The table lists the net spin moments per atom of 11 crystals that contain tantalum, calculated with PBE in FLEUR. The crystal structures were relaxed beforehand with PBEsol. Unlike the other columns, the mean atomic mass is fixed by the formula.

```
crystal              mean atomic mass (u)  net moment per atom (μB)
TiTaV2O8 (P2/m)                     38.22                     0.249
TaIr2MoSi2 (Pmc2_1)                119.58                     0.096
Ta4Fe2IrOs (R-3m)                  152.24                     0.435
TaCo3 (I4/mmm)                      89.44                     0.510
Ta3VC2 (P6_3/mmc)                  102.97                     0.176
TiTa2VGe4 (P2/m)                    93.90                     0.098
Ta2Nb2CrN5 (C2/m)                   66.97                     0.253
TaMnC (I-4m2)                       82.63                     0.664
TaMnB4 (R3m)                        46.52                     0.226
Ta4CoNi (P4/mmm)                   140.24                     0.175
TiTa3O8 (P2/m)                      59.89                     0.052
```

Of all entries, TaMnC has the largest net spin moment per atom, at 0.664 μB, while TiTa3O8 has the smallest, at 0.052 μB. These data show no clear trend of net spin moment per atom with mean atomic mass. For the 3 crystals that contain titanium, the net spin moment per atom averages 0.133 μB. For the others it averages 0.317 μB.